## Minimum direct gap and mean nearest-neighbour distance of crystals of space group R3m

Values for minimum direct gap and mean nearest-neighbour distance of 17 crystals of space group R3m come from SCAN calculations run in GPAW 26.7.0.

| crystal | minimum direct gap (eV) | mean nearest-neighbour distance (Å) |
|---|---|---|
| In2AsP | 0.4 | 2.570 |
| Cd2TeSe | 0.5 | 2.690 |
| AlGaSbAs | 0.8 | 2.509 |
| InCdPS | 1.1 | 2.525 |
| GaAlAs2 | 1.2 | 2.455 |
| Ga2AsP | 1.3 | 2.393 |
| Si3Ge | 1.5 | 2.363 |
| HfSiC2 | 1.6 | 1.965 |
| GeSiC2 | 2.4 | 1.770 |
| ScCdPS | 2.5 | 2.492 |
| SrTiO3 | 3.0 | 2.049 |
| KAsCO | 3.5 | 1.747 |
| KNO3 | 3.6 | 1.550 |
| KNbO3 | 4.0 | 2.045 |
| SrZrO3 | 4.4 | 2.180 |
| SrHfO3 | 4.7 | 2.179 |
| KCNO | 5.1 | 1.588 |

Crystals with a larger minimum direct gap mostly have a smaller mean nearest-neighbour distance. SrZrO3 and GeSiC2 go against this: SrZrO3 has the larger minimum direct gap (4.4 eV vs 2.4 eV), yet its mean nearest-neighbour distance is larger (2.180 Å vs 1.770 Å). KCNO tops the table in minimum direct gap with 5.1 eV, while In2AsP sits at the bottom with 0.4 eV. In the series SrTiO3 3.0 eV, SrZrO3 4.4 eV, SrHfO3 4.7 eV, the minimum direct gap increases with every step down the group.